The table lists transverse speed of sound, bulk modulus, Poisson's ratio and longitudinal speed of sound for 7 crystals that contain oxygen. All values were calculated with MACE-MPA-0 in MACE.

```
crystal	structure	transverse speed of sound (km/s)	bulk modulus (GPa)	Poisson's ratio	longitudinal speed of sound (km/s)
CuSiO3	R3c	4.35	228.82	0.309	8.3
Zr3GeO8	P2/m	3.98	190.88	0.309	7.6
Y6TaNbO14	C2/m	3.88	157.56	0.269	6.9
HfSiSn2O8	C2/m	3.83	194.71	0.276	6.9
ZrHfSiSnO8	Pmm2	3.06	195.06	0.368	6.7
Y3InO6	Pc	3.17	140.44	0.322	6.2
SnPbBi2Cl2O4	Amm2	1.48	48.68	0.351	3.1
```

As a tendency, a higher transverse speed of sound goes with a lower Poisson's ratio. One exception involves CuSiO3 and Y6TaNbO14. Of the two, CuSiO3 has the higher transverse speed of sound, 4.35 km/s to 3.88 km/s. Its Poisson's ratio, at 0.309, is higher than the 0.269 of Y6TaNbO14.